# Calculated elastic constant C11, Young's modulus and longitudinal speed of sound across crystals that contain indium

For 8 crystals that contain indium, the elastic constant C11, Young's modulus and longitudinal speed of sound listed here were calculated with PBE, using the unnamed code.

\begin{tabular}{lrrr}
\hline
crystal & C11 (GPa) & Young's modulus (GPa) & longitudinal speed of sound (km/s) \\
\hline
In2HgS4 (P-42m) & 46 & 42.04 & 3.30 \\
ScIn3 (Cu3Au type) & 86 & 57.35 & 3.50 \\
InCu2Sb (P-6m2) & 110 & 81.24 & 3.89 \\
Lu3InS4 (Pm-3m) & 195 & 84.36 & 4.03 \\
InP (rock salt) & 145 & 92.99 & 4.63 \\
InN (zinc blende) & 159 & 135.82 & 5.35 \\
AlInO3 (R-3c) & 309 & 187.89 & 6.69 \\
Sc4InN5 (R-3m) & 389 & 315.64 & 8.41 \\
\hline
\end{tabular}

Across the table, the Young's modulus is highest for Sc4InN5 (315.64 GPa) and lowest for In2HgS4 (42.04 GPa). Here the ranking by Young's modulus reproduces the ranking by longitudinal speed of sound exactly.